**Exercise: change in volume per atom, density of states near the Fermi level, substitution energy and distance to the site's neighbours across point defects in crystals that contain silicon**

In this exercise we work with 11 point defects in crystals that contain silicon, whose change in volume per atom, density of states near the Fermi level, substitution energy and distance to the site's neighbours were computed at the PBEsol level in Quantum ESPRESSO.

| crystal | crystal structure | defect | change in volume (%) | DOS within 0.4 eV of the Fermi level (states/eV per atom) | substitution energy (eV) | mean distance to neighbours (Å) |
|---|---|---|---|---|---|---|
| Zr3Ta3Mo2Si4 | Amm2 | Mn-doped, cell of 24 atoms | -0.34 | 0.636 | 0.9 | 3.0135 |
| TiTaSi2 | Immm | Nb-doped, cell of 32 atoms | 0.57 | 0.497 | 0.6 | 2.8141 |
| BaAlSi | P-6m2 | La-doped, cell of 24 atoms | -2.63 | 0.492 | -0.5 | 3.4172 |
| CaSi | Cmcm | Y-doped, cell of 32 atoms | -0.73 | 0.451 | -0.5 | 3.4071 |
| Ti2Si3Ge | C222_1 | Al-doped, cell of 24 atoms | 0.31 | 0.394 | 0.3 | 2.8389 |
| WSiC2 | P6_3mc | Ga-doped, cell of 32 atoms | 1.39 | 0.381 | 1.2 | 2.0444 |
| TiWSi4 | F222 | Hf-doped, cell of 36 atoms | 1.18 | 0.342 | 0.5 | 2.8327 |
| WSiGe | I4mm | Zn-doped, cell of 27 atoms | -0.13 | 0.244 | 0.3 | 2.6619 |
| Si2GeC | P-4m2 | N-doped, cell of 32 atoms | 0.16 | 0.193 | -0.4 | 1.9932 |
| Pd6SiGe2 | P-6 | As-doped, cell of 27 atoms | 0.13 | 0.190 | 0.5 | 2.5366 |
| WSi2 | I4/mmm | Ga-doped, cell of 27 atoms | 0.62 | 0.169 | 0.6 | 2.6380 |

If the rows are compared pairwise, the one with the higher density of states near the Fermi level usually also has the larger distance to the site's neighbours. Against the tendency, Mn-doped Zr3Ta3Mo2Si4 combines a higher density of states near the Fermi level than La-doped BaAlSi (0.636 states/eV per atom against 0.492 states/eV per atom) with a distance to the site's neighbours that is smaller (3.0135 Å against 3.4172 Å).